# Computed values of elastic constant C13, elastic constant C11, formation energy and elastic constant C12 in crystals of space group P4/mmm that contain copper

Below are elastic constant C13, elastic constant C11, formation energy and elastic constant C12 for 9 crystals of space group P4/mmm that contain copper. Every value is a calculated result. The calculations used PBE and were run in VASP.

```
crystal,C13 (GPa),C11 (GPa),formation energy (eV/atom),C12 (GPa)
TaCu2Ru,158.7,274.38,-0.020,201
Ta2Cu,125.2,231.60,0.673,133
Al5Ni2Cu3,121.5,170.00,-0.375,118
Zn2CuAg,96.9,113.43,-0.062,95
Zr4CuHg,92.4,154.49,-0.153,51
InCu,66.5,73.42,0.141,75
CuAgCl2,45.2,55.98,-0.289,42
NaCuBr2,23.1,47.95,-0.840,24
NaCuI2,18.6,40.92,-0.607,18
```

The highest formation energy in the table is that of Ta2Cu, 0.673 eV/atom. The lowest is that of NaCuBr2, -0.840 eV/atom. In this table, a higher formation energy tends to go with a higher elastic constant C12. The tendency has exceptions. Zr4CuHg and Al5Ni2Cu3 are an example of an exception. Although the formation energy of Zr4CuHg is higher, at -0.153 eV/atom against -0.375 eV/atom, its elastic constant C12 is lower, at 51 GPa against 118 GPa.